Crystals that contain oxygen: computed minimum direct gaps

The table below covers 9 crystals that contain oxygen. Its columns give the minimum direct gaps. None of these values was measured. They come from WC calculations in FLEUR MaX-R8.1. The geometry of each crystal was relaxed earlier, using PBE. The mean atomic mass is listed for comparison. It is worked out from the formula alone.

\begin{tabular}{lrrr}
\hline
crystal & structure & mean atomic mass (u) & minimum direct gap (eV) \\
\hline
LiAlO2 & P3m1 & 16.5 & 1.956 \\
ScAlO3 & R3c & 24.0 & 4.783 \\
ScGaO3 & P6\_3/mmc & 32.5 & 2.727 \\
NaLaZrTiO6 & P2/m & 39.7 & 2.319 \\
Y2O3 & Pbcn & 45.2 & 4.261 \\
BaZrO3 & cubic perovskite & 55.3 & 3.336 \\
NaBiO3 & R-3 & 56.0 & 1.217 \\
TaAg2SbO6 & R-3 & 61.4 & 1.623 \\
Ta2O5 & C2/c & 63.1 & 3.219 \\
\hline
\end{tabular}

The minimum direct gap spans a range from 1.217 eV for NaBiO3 to 4.783 eV for ScAlO3. Sort the crystals by the mean atomic mass, and the minimum direct gap shows no clear pattern. The mean atomic mass of BaZrO3 is 55.3 u, that of NaBiO3 is 56.0 u. These are close. Yet the minimum direct gap is 3.336 eV for BaZrO3 and 1.217 eV for NaBiO3.